**Maximum gap near the Fermi level, change in volume per atom and distance to the site's neighbours of point defects in crystals that contain nitrogen**

This table lists 8 point defects in crystals that contain nitrogen. For each one it gives the maximum gap near the Fermi level, change in volume per atom and distance to the site's neighbours. All values were calculated with PBEsol in VASP.

```
crystal,crystal structure,defect,max. gap near the Fermi level (eV),change in volume (%),mean distance to neighbours (Å)
Si3N4,P31c,"B-doped, cell of 28 atoms",4.494,-2.734,1.599
GaAlN2,Cm,12.5% Si,2.859,-0.112,1.788
Si2GeN4,Cc,"Cr-doped, cell of 28 atoms",0.745,0.162,1.832
SiGe2Sn3N8,C2/m,"Sb-doped, cell of 28 atoms",0.954,0.804,2.105
Zn2SiGeN4,Pc,25% Al,2.436,1.108,1.926
BN,zinc blende,"Zn-doped, cell of 54 atoms",3.784,3.006,1.811
Ge3N4,I-43d,8.33% In,1.586,3.310,2.079
AlGa2N3,I-4m2,"P-doped, cell of 30 atoms",2.083,4.109,2.218
```

For the change in volume per atom, the two ends are P-doped AlGa2N3 at 4.109 % and B-doped Si3N4 at −2.734 %. Now compare the change in volume per atom with the distance to the site's neighbours. A larger change in volume per atom mostly comes with a larger distance to the site's neighbours. The trend isn't perfect. Compare Zn-doped BN with Sb-doped SiGe2Sn3N8. Change in volume per atom: 3.006 % and 0.804 %. Distance to the site's neighbours: 1.811 Å and 2.105 Å. So Zn-doped BN has the larger change in volume per atom, but its distance to the site's neighbours is smaller.